We calculated the formation energy and minimum optical phonon frequency of 15 crystals that contain titanium with MACE-MPA-0, using MACE 0.3.16, and collect the values below.

```
crystal     structure  formation energy (eV/atom)  min. optical phonon at Γ (cm⁻¹)
BaCaTi2O6        Cmcm                     -3.2158                          -169.42
Zr2TiNbO8        C222                     -3.1780                           -65.15
TiO2           P2_1/c                     -3.1256                            98.68
Ba3SrTi2O8       Amm2                     -3.1085                          -134.39
CaTi2PbO6       I-42m                     -2.8533                          -132.80
ZrTi2Pb3O9     P4/mmm                     -2.4537                          -211.48
TiS         NiAs type                     -1.4501                           199.23
BaTiSe3          P4mm                     -1.4321                           -42.73
Hf2TiN           Cmmm                     -0.8227                            77.65
Zr2TiNiSi4         Pm                     -0.6534                            91.92
TiAl2Co        P4/mmm                     -0.4948                           172.44
TiNbSi2Ge2         C2                     -0.4683                           132.10
TiAlCu           I4mm                     -0.2940                           153.51
TiMo             Cmmm                     -0.0994                           168.63
TiTaW2           P4mm                     -0.0181                           111.23
```

Crystals with a higher minimum optical phonon frequency mostly have a higher formation energy as well. TiS and TiTaW2 go against this tendency. TiS has the higher minimum optical phonon frequency (199.23 cm⁻¹ against 111.23 cm⁻¹), yet its formation energy, -1.4501 eV/atom, is lower than that of TiTaW2, -0.0181 eV/atom. The 6 crystals that contain oxygen have a mean minimum optical phonon frequency of -102.43 cm⁻¹, the others one of 118.22 cm⁻¹. The minimum optical phonon frequency is highest for TiS at 199.23 cm⁻¹ and lowest for ZrTi2Pb3O9 at -211.48 cm⁻¹. The phonon table lists imaginary frequencies as negative values. Any such value shows that the structure in its present form is not stable. Some of these crystals exist only on paper, and calculations like these cannot show which of them can be made.